The following table holds calculated outward shift of the neighbours and maximum shift of a host atom for 13 point defects in crystals that contain mercury. UPET was used with PET-OMat-S for all of them.

```json
[
  {"crystal": "Zn3Cd2HgTe6", "crystal structure": "P3m1", "defect": "Te-on-Zn antisite (site 1 of 3), cell of 36 atoms", "mean outward shift of neighbours (Å)": 0.316, "max. shift of a host atom (Å)": 0.37},
  {"crystal": "Hg4GeSnSe8", "crystal structure": "C2", "defect": "Hg-on-Se antisite (site 2 of 4), cell of 28 atoms", "mean outward shift of neighbours (Å)": 0.264, "max. shift of a host atom (Å)": 0.54},
  {"crystal": "Hg2PBr", "crystal structure": "R3m", "defect": "Br-on-P antisite, cell of 28 atoms", "mean outward shift of neighbours (Å)": 0.272, "max. shift of a host atom (Å)": 0.68},
  {"crystal": "Cd4Hg2TeS5", "crystal structure": "Cm", "defect": "S vacancy (site 3 of 5), cell of 23 atoms", "mean outward shift of neighbours (Å)": -0.123, "max. shift of a host atom (Å)": 1.67},
  {"crystal": "Hg2SeS", "crystal structure": "P3m1", "defect": "Hg vacancy (next to 3 S and 1 Se), cell of 35 atoms", "mean outward shift of neighbours (Å)": -0.108, "max. shift of a host atom (Å)": 0.26},
  {"crystal": "LiHg3", "crystal structure": "P6_3/mmc", "defect": "Hg vacancy, cell of 23 atoms", "mean outward shift of neighbours (Å)": -0.107, "max. shift of a host atom (Å)": 0.41},
  {"crystal": "MgIn4HgS8", "crystal structure": "F-43m", "defect": "S vacancy (next to 3 In and 1 Mg), cell of 27 atoms", "mean outward shift of neighbours (Å)": 0.055, "max. shift of a host atom (Å)": 1.28},
  {"crystal": "MnHg", "crystal structure": "CsCl type", "defect": "Mn vacancy, cell of 31 atoms", "mean outward shift of neighbours (Å)": -0.132, "max. shift of a host atom (Å)": 0.13},
  {"crystal": "Cd3HgSe4", "crystal structure": "R3m", "defect": "Se-on-Hg antisite, cell of 32 atoms", "mean outward shift of neighbours (Å)": 0.017, "max. shift of a host atom (Å)": 0.14},
  {"crystal": "Mg2Zn2HgTe5", "crystal structure": "R3m", "defect": "Te vacancy (site 4 of 5), cell of 29 atoms", "mean outward shift of neighbours (Å)": 0.035, "max. shift of a host atom (Å)": 1.21},
  {"crystal": "CdHgTeS", "crystal structure": "P3m1", "defect": "Cd-on-Te antisite, +0.8% biaxial strain in the (0001) plane, cell of 36 atoms", "mean outward shift of neighbours (Å)": 0.111, "max. shift of a host atom (Å)": 0.24},
  {"crystal": "Mg2CdHgTe4", "crystal structure": "Cm", "defect": "Te vacancy (next to 2 Cd and 2 Mg), cell of 31 atoms", "mean outward shift of neighbours (Å)": -0.121, "max. shift of a host atom (Å)": 0.93},
  {"crystal": "Zn2CdHgS4", "crystal structure": "P3m1", "defect": "Hg vacancy, cell of 31 atoms", "mean outward shift of neighbours (Å)": -0.149, "max. shift of a host atom (Å)": 0.16}
]
```

The Te-on-Zn antisite in Zn3Cd2HgTe6 has the largest outward shift of the neighbours, with 0.316 Å. The Hg vacancy in Zn2CdHgS4 has the smallest, with -0.149 Å. The maximum shift of a host atom does not tell us much about the outward shift of the neighbours here.